The table below lists the density, band gap and lattice parameter a of 6 crystals of space group I-42m that contain sulfur. All values were calculated with PBE in GPAW. Band gaps from PBE are, as a rule, somewhat smaller than the measured ones. Calculations with PBE ordinarily yield slightly enlarged volumes and, in consequence, slightly reduced densities.

| crystal | density (g/cm³) | band gap (eV) | a (Å) |
|---|---|---|---|
| ZrAu4S4 | 7.9 | 0.000 | 6.01 |
| HfAu4S4 | 8.6 | 0.000 | 6.01 |
| TiAu4S4 | 7.9 | 0.000 | 5.94 |
| ZnAg2SnS4 | 4.7 | 0.186 | 5.56 |
| TiCu4S4 | 4.5 | 1.431 | 5.47 |
| Li2ZnSnS4 | 3.1 | 1.744 | 5.47 |

The lattice parameter a and the density vary largely in the same direction: a larger lattice parameter a usually coincides with a higher density. Among the crystals in the table, 3 contain gold. Their mean lattice parameter a is 5.99 Å, compared with 5.50 Å for the remainder.